I calculated the substitution energy, distance to the site's neighbours and change in volume per atom for 9 zinc-doped crystals that contain oxygen with PBEsol, using VASP, and put the results in the table below.

| crystal | crystal structure | defect | substitution energy (eV) | mean distance to neighbours (Å) | change in volume (%) |
|---|---|---|---|---|---|
| Li2O | R-3m | Zn-doped, +1.6% biaxial strain in the (111) plane, cell of 24 atoms | 3.97 | 2.13 | 4.199 |
| Na2LiSbO4 | P-6m2 | Zn-doped, −1% biaxial strain in the (0001) plane, cell of 32 atoms | -0.45 | 1.97 | 2.143 |
| Li5NbO5 | C2/m | Zn-doped, cell of 33 atoms | 3.19 | 2.10 | 1.717 |
| LiTiO2 | R-3m | Zn-doped, cell of 28 atoms | 3.23 | 2.10 | 1.276 |
| LiInO | P4/mmm | Zn-doped, −1.5% biaxial strain in the (001) plane, cell of 24 atoms | -0.08 | 1.83 | 0.360 |
| Al2CoO4 | spinel | Zn-doped, cell of 28 atoms | -2.03 | 1.95 | 0.153 |
| Hg6Si2O7 | C2/m | Zn-doped, cell of 30 atoms | -0.73 | 1.93 | -0.491 |
| Sc2CdO4 | R3m | Zn-doped, cell of 28 atoms | -0.72 | 2.02 | -2.710 |
| Ag2O | P4_2/nnm | Zn-doped, −0.8% biaxial strain in the (001) plane, cell of 24 atoms | -1.07 | 1.82 | -3.252 |

There is a general tendency for the change in volume per atom to be larger where the substitution energy is higher, with some exceptions. Zn-doped LiTiO2 doesn't fit that tendency. Its substitution energy is higher than that of Zn-doped Na2LiSbO4 (3.23 eV against -0.45 eV), yet its change in volume per atom is smaller (1.276 % against 2.143 %).